I calculated the density of states near the Fermi level and lattice parameter a of 6 crystals of space group Cmcm that contain nickel with LDA, using CP2K, and collected the results in the table below.

```
crystal  DOS within 0.2 eV of the Fermi level (states/eV per atom)  a (Å)
NiSnH3                                                       0.113   3.25
NiB                                                          0.274   2.87
NiHS2                                                        0.314   3.29
AlNi                                                         0.405   2.60
NiP                                                          0.419   3.16
ZrNi                                                         0.700   3.24
```

In this table I see no clear relation between the density of states near the Fermi level and the lattice parameter a. Of all the crystals here, ZrNi has the highest density of states near the Fermi level (0.700 states/eV per atom) and NiSnH3 the lowest density of states near the Fermi level (0.113 states/eV per atom).